Bulk modulus, formation energy, density and shear modulus for crystals that contain boron: calculated values

Here we have 11 crystals that contain boron. Their bulk modulus, formation energy, density and shear modulus were computed with PET-OMAD-S, using UPET.

```
crystal,structure,bulk modulus (GPa),formation energy (eV/atom),density (g/cm³),shear modulus (GPa)
Al2InBSb4,Pmm2,54.9,0.11,5.13,26.9
AlIn4BAs6,C222,64.0,-0.10,5.37,30.9
B4SbP3,P-43m,140.3,-0.14,4.14,108.5
Ga2BP3,I-4m2,101.9,-0.24,3.98,61.2
SrScB4C4,P4/m,158.2,-0.31,3.68,102.5
Nb3B2C,Amm2,225.3,-0.39,7.26,123.0
GaB4P2N3,R3m,206.4,-0.42,3.89,126.2
B2PN,Pmn2_1,220.4,-0.43,3.24,182.5
Ti4B3C,Pm,205.0,-0.87,4.90,181.7
TiTa2B6,R-3m,252.4,-0.88,9.95,214.5
HfTi3B8,P6/mmm,224.0,-1.09,6.45,232.6
```

At one end of the shear modulus range we find HfTi3B8 with 232.6 GPa, and at the other end Al2InBSb4 with 26.9 GPa. On the whole, a crystal with a higher formation energy usually has a lower shear modulus.

Look at B4SbP3 and Ga2BP3 to see that the rule is not strict: B4SbP3 has a higher formation energy (-0.14 eV/atom against -0.24 eV/atom), but a higher shear modulus (108.5 GPa against 61.2 GPa). If we split the table, the 3 crystals that contain titanium average 209.6 GPa in shear modulus, the remaining ones 95.2 GPa.